Table of band gap and effective electron mass, crystals of four elements

Calculations with WC in SIESTA were carried out for 8 crystals of four elements. The table gives the resulting band gap and effective electron mass. The structures used here are those obtained from a relaxation with r2SCAN. The mean atomic mass is derived from the formula alone and does not come from the calculations.

| crystal | structure | mean atomic mass (u) | band gap (eV) | electron mass (mₑ) |
|---|---|---|---|---|
| Cd4TeSe2S | Pmm2 | 96 | 0.347 | 0.1 |
| Zn4TeSe2S | Pmm2 | 72 | 1.031 | 0.1 |
| MgCdSn2O6 | R3 | 47 | 1.665 | 0.2 |
| Si4GePbN8 | Pm | 36 | 1.754 | 0.6 |
| Ca3HfSnO7 | I4mm | 44 | 2.947 | 0.4 |
| ScAlSi2O7 | C2 | 22 | 4.529 | 1.9 |
| YScSi2O7 | C2 | 27 | 4.623 | 1.8 |
| KAlSiO4 | P6_3 | 23 | 4.715 | 0.5 |

Crystals with a higher mean atomic mass tend to have a smaller effective electron mass. Si4GePbN8 and KAlSiO4 run against this tendency. Si4GePbN8 has the higher mean atomic mass of the two (36 u against 23 u), yet its effective electron mass is larger (0.6 mₑ against 0.5 mₑ).

Measured band gaps are generally larger than those obtained with WC. It should be recorded that these results do not show which of the crystals can actually be prepared. Some are known only from calculation.